For 6 crystals of two elements I calculated the density, volume per atom, formation energy and maximum atomic spin moment with r2SCAN, running the calculations in the unnamed code. The table lists the results.

```
crystal             density (g/cm³)  volume per atom (Å³)  formation energy (eV/atom)  max. spin moment of an atom (μB)
EuPb3 (P4/mmm)                 10.7                 29.90                       -0.51                             6.902
Nd3Tl (Cu3Au type)              8.6                 30.78                       -0.35                             3.649
FeCu3 (Cu3Au type)              8.6                 11.83                        0.22                             3.028
VCd3 (I4/mmm)                   8.1                 19.85                        0.18                             2.804
HfFe3 (R-3m)                   10.2                 14.11                        0.09                             2.527
NiAg (P4/mmm)                  10.0                 13.79                        0.35                             0.467
```

In this table Nd3Tl reaches the largest volume per atom, 30.78 Å³, while FeCu3 has the smallest volume per atom, 11.83 Å³. As a rule, the volume per atom is smaller where the formation energy is higher, though not in every case. Against this tendency, the volume per atom of Nd3Tl (30.78 Å³) is larger than that of EuPb3 (29.90 Å³), although Nd3Tl has a higher formation energy (-0.35 eV/atom against -0.51 eV/atom).